**Crystals of two elements: Young's modulus, bulk modulus, mean nearest-neighbour distance and Poisson's ratio**

Calculated values of Young's modulus, bulk modulus, mean nearest-neighbour distance and Poisson's ratio for 7 crystals of two elements follow. All runs used MACE-MPA-0 in MACE.

| crystal | structure | Young's modulus (GPa) | bulk modulus (GPa) | mean nearest-neighbour distance (Å) | Poisson's ratio |
|---|---|---|---|---|---|
| Co3Pd | C2/m | 238.40 | 181 | 2.48 | 0.2810 |
| Co3Pt2 | C2/m | 266.54 | 234 | 2.57 | 0.3103 |
| CuPd | CsCl type | 121.15 | 144 | 2.62 | 0.3596 |
| AlPd8 | I4/mmm | 124.63 | 152 | 2.74 | 0.3635 |
| NbMo | Cmmm | 206.82 | 250 | 2.77 | 0.3623 |
| CoAg3 | R-3m | 86.10 | 99 | 2.78 | 0.3547 |
| AcLa | P4/mmm | 40.54 | 23 | 3.86 | 0.2089 |

The highest bulk modulus belongs to NbMo, the lowest to AcLa. Crystals with a higher Young's modulus mostly have a higher bulk modulus. One exception: Co3Pd has a higher Young's modulus than NbMo (238.40 GPa against 206.82 GPa), while its bulk modulus is lower (181 GPa against 250 GPa).